**Calculated gap between filled and empty levels, change in volume per atom and maximum atomic spin moment for bismuth-doped crystals that contain nitrogen**

Below you'll find gap between filled and empty levels, change in volume per atom and maximum atomic spin moment for 7 bismuth-doped crystals that contain nitrogen. These are calculated values (PBE, run in VASP).

```
crystal    crystal structure                      defect  gap between filled and empty levels (eV)  change in volume (%)  max. spin moment of an atom (μB)
Si3N4                   P31c  Bi-doped, cell of 28 atoms                                      0.26                  5.67                             0.226
Mg2SiGeN4                 Pc  Bi-doped, cell of 32 atoms                                      0.13                  5.48                             0.208
Si2GeN4                   Cc  Bi-doped, cell of 28 atoms                                      0.00                  5.03                             0.173
Ge2SiN4                I-42d  Bi-doped, cell of 28 atoms                                      0.00                  4.93                             0.136
MnSiN2                Pna2_1  Bi-doped, cell of 32 atoms                                      0.23                  4.66                             4.038
Si2N2O                Cmc2_1  Bi-doped, cell of 30 atoms                                      0.29                  4.60                             0.238
Mg2SiSnN4                 C2  Bi-doped, cell of 32 atoms                                      0.00                  1.80                             0.188
```

Of all the crystals listed, Bi-doped MnSiN2 has the largest maximum atomic spin moment and Bi-doped Ge2SiN4 the smallest maximum atomic spin moment: 4.038 μB and 0.136 μB, respectively. Going up in gap between filled and empty levels, the maximum atomic spin moment mostly goes up as well: a larger gap between filled and empty levels tends to come with a larger maximum atomic spin moment. Bi-doped Si3N4 and Bi-doped MnSiN2 go against it. The gap between filled and empty levels of Bi-doped Si3N4 is larger than that of Bi-doped MnSiN2 (0.26 eV and 0.23 eV), but the maximum atomic spin moment of Bi-doped Si3N4 is smaller: 0.226 μB compared with 4.038 μB.